### Table of elastic constant C12 and elastic constant C11, crystals of three elements

The table below lists elastic constant C12 and elastic constant C11 for 13 crystals of three elements, calculated with PET-OMAD-S in UPET.

| crystal | structure | C12 (GPa) | C11 (GPa) |
|---|---|---|---|
| NaSrAs | half-Heusler | 16.2 | 56.81 |
| CaAl2Se4 | I-4 | 17.5 | 71.75 |
| Ca2AsBr | R-3m | 18.2 | 66.16 |
| Ga4SbAs3 | P3m1 | 40.0 | 103.76 |
| Bi2TeO2 | I4/mmm | 73.2 | 151.30 |
| YInAg2 | Heusler | 74.1 | 98.43 |
| Y4HfN5 | I4/m | 106.3 | 391.90 |
| Sc4AlN5 | I4/m | 113.6 | 413.63 |
| Nb2SiC | R-3m | 127.6 | 241.02 |
| TiAl2Ru3 | P4/mmm | 143.0 | 336.37 |
| Hf3Si3N8 | R-3m | 145.1 | 448.25 |
| MgAuPd6 | P4/mmm | 151.3 | 194.41 |
| Zr3WN4 | P-6m2 | 161.3 | 452.88 |

In most cases, the crystal with the higher elastic constant C12 also has the higher elastic constant C11. MgAuPd6 goes against this: its elastic constant C12 is higher than that of Sc4AlN5 (151.3 GPa against 113.6 GPa), yet its elastic constant C11 is lower (194.41 GPa against 413.63 GPa). Nb2SiC and Y4HfN5 are another exception: Nb2SiC has the higher elastic constant C12 (127.6 GPa against 106.3 GPa), yet its elastic constant C11 is lower (241.02 GPa against 391.90 GPa). Of all entries, Zr3WN4 has the highest elastic constant C11, at 452.88 GPa. NaSrAs has the lowest, at 56.81 GPa. Mean elastic constant C11: 426.66 GPa for the 4 crystals that contain nitrogen, 146.67 GPa for the remaining ones.